Density, Young's modulus, bulk modulus and formation energy computed for crystals of space group Pmm2

Below are calculated values of the density, Young's modulus, bulk modulus and formation energy for 9 crystals of space group Pmm2, obtained with MACE-MPA-0 in MACE.

| crystal | density (g/cm³) | Young's modulus (GPa) | bulk modulus (GPa) | formation energy (eV/atom) |
|---|---|---|---|---|
| FeNi2Pt | 12.2 | 250.56 | 213 | -0.152 |
| Mn2FeCo3Ni6 | 8.5 | 246.56 | 183 | -0.061 |
| Hf2TiNbSi8 | 6.5 | 251.68 | 159 | -0.535 |
| NiCu5Sn2 | 9.0 | 106.56 | 117 | -0.027 |
| Ta3Nb3In2 | 11.6 | 126.80 | 115 | 0.063 |
| KScZr2O6 | 4.1 | 70.53 | 99 | -3.139 |
| In3Cu4Sn | 8.1 | 48.77 | 66 | 0.032 |
| InCuSeS | 5.1 | 55.19 | 58 | -0.468 |
| AlIn3Sb3P | 5.1 | 53.38 | 47 | -0.151 |

As a rule, though not in every case, the crystals with a higher density are also those with a higher bulk modulus. Ta3Nb3In2 and Mn2FeCo3Ni6 go against this tendency: with a density of 11.6 g/cm³, Ta3Nb3In2 exceeds Mn2FeCo3Ni6 (8.5 g/cm³) in this respect, yet its bulk modulus, 115 GPa, is lower than that of Mn2FeCo3Ni6, 183 GPa. The highest density in the table belongs to FeNi2Pt, at 12.2 g/cm³, while KScZr2O6 has the lowest, at 4.1 g/cm³.